The table below gives the calculated band gap, ionisation energy and electron affinity of 9 single layers, obtained with PBEsol+D3 in GPAW. Before the calculations, the structures were relaxed using PBEsol.

```
crystal    band gap (eV)  ionisation energy (eV)  electron affinity (eV)
As2O3                4.1                     6.1                    1.93
GeP                  1.7                     5.5                    3.80
CaMg2I6              3.8                     6.5                    2.74
As2S3                1.9                     5.8                    3.84
Al4Te2SeS            1.6                     5.6                    4.03
As2Te3               0.8                     4.5                    3.72
CaMg2Br6             4.7                     7.5                    2.84
PbP                  0.7                     5.2                    4.52
As2Se3               1.4                     5.2                    3.82
```

The ionisation energy generally follows the band gap: where one is larger, the other is usually higher. Not every pair fits. As2O3 has a band gap of 4.1 eV and CaMg2I6 one of 3.8 eV, yet the ionisation energy of As2O3 (6.1 eV) is lower than that of CaMg2I6 (6.5 eV). Of these crystals, CaMg2Br6 has the largest band gap, at 4.7 eV, whilst PbP has the smallest band gap, at 0.7 eV.